Calculations with RPBE in VASP 6.6.1 give the degree of spin polarisation near the Fermi level, density of states near the Fermi level and maximum atomic spin moment of 10 crystals that contain cobalt. The table collects the results. The crystal structures had been relaxed beforehand with PBEsol.

```
crystal            degree of spin polarisation (%)  DOS within 0.2 eV of the Fermi level (states/eV per atom)  max. spin moment of an atom (μB)
Zr3Co3SiGe2 (P-6)                             8.82                                                        0.7                               0.2
Hf3Co3SiGe2 (P-6)                             5.23                                                        0.6                               0.2
CoTe2 (Pnnm)                                  6.93                                                        0.8                               0.3
CoPd (R-3m)                                  74.75                                                        1.1                               1.9
Li4In2CoCu (R3m)                             22.38                                                        0.5                               0.4
Nb3Co3SiGe2 (P-6)                            20.94                                                        0.8                               0.2
LuCoRh (Imma)                                20.39                                                        1.1                               0.9
FeCo2NiB2 (Cm)                               47.50                                                        1.0                               2.0
Co2Cu2Ag (C2/m)                              67.51                                                        0.9                               1.7
Co3NiCu (R3m)                                65.68                                                        0.9                               1.6
```

Crystals with a higher density of states near the Fermi level tend to have a larger maximum atomic spin moment as well. The rule is not strict. Nb3Co3SiGe2 is an exception. Its density of states near the Fermi level is higher than that of Li4In2CoCu (0.8 states/eV per atom against 0.5 states/eV per atom). Yet its maximum atomic spin moment, 0.2 μB, is smaller than that of Li4In2CoCu, 0.4 μB. LuCoRh is a further exception. Its density of states near the Fermi level is higher than that of Co2Cu2Ag, 1.1 states/eV per atom against 0.9 states/eV per atom. Yet its maximum atomic spin moment is smaller, 0.9 μB against 1.7 μB.